Calculations with r2SCAN+rVV10 in VASP provide the formation energy, band gap, density of states near the Fermi level and mean nearest-neighbour distance of the 6 crystals of space group Amm2 compiled below.

| crystal | formation energy (eV/atom) | band gap (eV) | DOS within 0.2 eV of the Fermi level (states/eV per atom) | mean nearest-neighbour distance (Å) |
|---|---|---|---|---|
| V2Si3Ge | -0.31 | 0.00 | 0.4 | 2.5575 |
| Ta2Si3Ge | -0.32 | 0.00 | 0.3 | 2.6916 |
| CrTeO6 | -1.16 | 0.00 | 0.1 | 1.7535 |
| W2Si3Ge | -0.21 | 0.00 | 0.1 | 2.5994 |
| Mo2Si3Ge | -0.38 | 0.00 | 0.1 | 2.5976 |
| CdSn3O4 | -1.34 | 0.00 | 0.0 | 2.1677 |

A larger mean nearest-neighbour distance generally goes with a higher formation energy in this set. Ta2Si3Ge and V2Si3Ge depart from this tendency. Ta2Si3Ge has the larger mean nearest-neighbour distance (2.6916 Å against 2.5575 Å), yet its formation energy (-0.32 eV/atom) is lower than that of V2Si3Ge (-0.31 eV/atom). The formation energy ranges from -1.34 eV/atom for CdSn3O4 to -0.21 eV/atom for W2Si3Ge.